Listed below are 10 crystals that contain tin together with their net spin moment per atom, density, volume per atom and degree of spin polarisation near the Fermi level, as calculated with PBEsol using GPAW.

| crystal | structure | net moment per atom (μB) | density (g/cm³) | volume per atom (Å³) | degree of spin polarisation (%) |
|---|---|---|---|---|---|
| MnAgPtSn | F-43m | 1.000 | 11.92 | 16.6 | 7 |
| Fe3RuSn4 | R3 | 0.573 | 9.65 | 16.0 | 68 |
| Mn2CuSn | Ama2 | 1.086 | 8.86 | 13.7 | 2 |
| CrSn2 | P6_222 | 0.805 | 8.18 | 19.6 | 14 |
| ZrFe2Sn2 | I4/mmm | 1.020 | 8.07 | 18.1 | 45 |
| TiMn2Sn | Ama2 | 0.661 | 7.92 | 14.5 | 2 |
| Mn6SiSnC2 | P4/mmm | 0.557 | 7.67 | 10.8 | 36 |
| FeSnH2 | Cmmm | 0.517 | 7.30 | 10.0 | 56 |
| Cr4AlSnC2 | P-6m2 | 0.122 | 6.74 | 11.6 | 7 |
| VSnO2 | R-3m | 0.464 | 6.26 | 13.4 | 90 |

The net spin moment per atom ranges from 0.122 μB for Cr4AlSnC2 to 1.086 μB for Mn2CuSn. In general, a larger net spin moment per atom goes with a higher density, although the trend is not strict. ZrFe2Sn2 and Fe3RuSn4 run against this tendency. ZrFe2Sn2 has the larger net spin moment per atom of the two (1.020 μB and 0.573 μB), while its density is lower (8.07 g/cm³ and 9.65 g/cm³).